Calculations with r2SCAN+SOC in VASP give the Fermi velocity and density of states near the Fermi level of the 10 crystals of two elements listed in the table below. The structures used here are not relaxed with the present method but had been relaxed earlier with r2SCAN. The mean atomic mass needs no calculation of this kind, since the formula determines it.

| crystal | structure | mean atomic mass (u) | mean Fermi velocity (×10⁵ m/s) | DOS within 0.2 eV of the Fermi level (states/eV per atom) |
|---|---|---|---|---|
| LaHg2 | P6/mmm | 180.03 | 5.0 | 0.7 |
| NbRe3 | Cmmm | 162.88 | 5.2 | 0.9 |
| NbW3 | Cmmm | 161.11 | 7.3 | 0.4 |
| NbSi2 | I4/mmm | 49.69 | 7.3 | 0.3 |
| NbW2 | CdI2 type | 153.53 | 7.8 | 0.4 |
| YTe | rock salt | 108.25 | 8.0 | 0.6 |
| YO | rock salt | 52.45 | 8.6 | 0.4 |
| Pt2Si | I4/mmm | 139.41 | 9.9 | 0.3 |
| HfN | rock salt | 96.25 | 11.1 | 0.3 |
| BAs | rock salt | 42.87 | 13.0 | 0.4 |

The mean atomic mass tends to run against the Fermi velocity. Crystals whose Fermi velocity is higher mostly show a lower mean atomic mass, though not in every case. Compare Pt2Si with NbSi2. The Fermi velocity is 9.9 ×10⁵ m/s for Pt2Si and 7.3 ×10⁵ m/s for NbSi2, so that of Pt2Si is higher. Even so, the mean atomic mass of Pt2Si, 139.41 u, is higher than that of NbSi2, 49.69 u. The Fermi velocity spans a range from 5.0 ×10⁵ m/s for LaHg2 up to 13.0 ×10⁵ m/s for BAs.